## Computed minimum optical phonon frequency, Poisson's ratio and Debye temperature of selected crystals of space group I-4 that contain selenium

The table below gives the minimum optical phonon frequency, Poisson's ratio and Debye temperature of 9 crystals of space group I-4 that contain selenium, which I calculated with PET-MAD-S 1.6 in UPET 0.3.1.

```
crystal     min. optical phonon at Γ (cm⁻¹)  Poisson's ratio  elastic Debye temperature (K)
MgAg2GeSe4                            22.69            0.372                            184
AlGaAg2Se4                            32.94            0.350                            211
Cu2HgSnSe4                            40.03            0.347                            200
CdCu2SiSe4                            47.79            0.332                            248
K2ZnSiSe4                             47.41            0.318                            198
LiAl2AgSe4                            50.77            0.312                            249
CaAlGaSe4                             74.49            0.308                            195
Li2CdSiSe4                            60.26            0.304                            228
Zn5Te4Se                              68.47            0.281                            234
```

As a rule, a higher minimum optical phonon frequency goes with a lower Poisson's ratio here, with some exceptions. CdCu2SiSe4 and K2ZnSiSe4 go against this: CdCu2SiSe4 has the higher minimum optical phonon frequency of the two (47.79 cm⁻¹ against 47.41 cm⁻¹), yet its Poisson's ratio is higher (0.332 against 0.318). At the top end of minimum optical phonon frequency is CaAlGaSe4 with 74.49 cm⁻¹. At the bottom end is MgAg2GeSe4 with 22.69 cm⁻¹. Among the 3 entries that contain silver, the minimum optical phonon frequency averages 35.47 cm⁻¹. The remaining crystals average 56.41 cm⁻¹. Calculations of this kind do not show whether all of these crystals can be made, and some of them exist only on paper.